**Crystals of four elements: elastic constant C11, basal-plane lattice thermal conductivity at 300 K and Young's modulus**

Each row is one of 15 crystals of four elements. The columns hold elastic constant C11, basal-plane lattice thermal conductivity at 300 K and Young's modulus. The values come from PBEsol calculations run in the unnamed code.

\begin{tabular}{lrrrr}
\hline
crystal & structure & C11 (GPa) & basal-plane lattice thermal conductivity at 300 K (W/(m K)) & Young's modulus (GPa) \\
\hline
SnPb3Te2Se2 & R3m & 86.8 & 1.07 & 73.11 \\
CdAg2SiTe4 & I-42m & 61.3 & 1.41 & 40.90 \\
BeCd5Te4Se2 & P3m1 & 64.5 & 3.44 & 41.78 \\
MgCd5Te4Se2 & P3m1 & 61.8 & 3.59 & 36.17 \\
MgCd4Te3Se2 & R3m & 66.1 & 4.02 & 38.01 \\
Mg2Cd2TeS3 & R3m & 79.5 & 5.29 & 44.24 \\
Mg2Zn2CdTe5 & I-4m2 & 68.1 & 6.26 & 41.98 \\
Zn6Te3Se2S & P3m1 & 92.5 & 8.09 & 66.89 \\
In2CuAsSe2 & I-4m2 & 100.0 & 8.21 & 62.05 \\
Sc3GaInN5 & R3m & 398.4 & 8.55 & 282.70 \\
AlIn2Sb2As & P3m1 & 81.6 & 10.85 & 60.06 \\
Mg2Zn2CdS5 & I-4m2 & 104.7 & 11.59 & 61.51 \\
AlGa3InSb5 & R3m & 88.0 & 13.48 & 67.89 \\
Zn2AlCuS4 & I-42m & 112.9 & 15.17 & 93.23 \\
Al2GaInSb4 & P-4m2 & 92.0 & 16.08 & 68.81 \\
\hline
\end{tabular}

The basal-plane lattice thermal conductivity at 300 K ranges from 1.07 W/(m K) for SnPb3Te2Se2 to 16.08 W/(m K) for Al2GaInSb4. Where the elastic constant C11 is higher, the basal-plane lattice thermal conductivity at 300 K is usually higher too.

Sc3GaInN5 and Al2GaInSb4 run against this tendency. The elastic constant C11 of Sc3GaInN5 is higher, at 398.4 GPa against 92.0 GPa. Yet its basal-plane lattice thermal conductivity at 300 K is lower, at 8.55 W/(m K) against 16.08 W/(m K). Zn6Te3Se2S and Al2GaInSb4 have nearly the same elastic constant C11, 92.5 GPa and 92.0 GPa. Their basal-plane lattice thermal conductivities at 300 K differ clearly, at 8.09 W/(m K) and 16.08 W/(m K). The 4 crystals that contain aluminium have a mean basal-plane lattice thermal conductivity at 300 K of 13.89 W/(m K). The others have a mean of 5.59 W/(m K).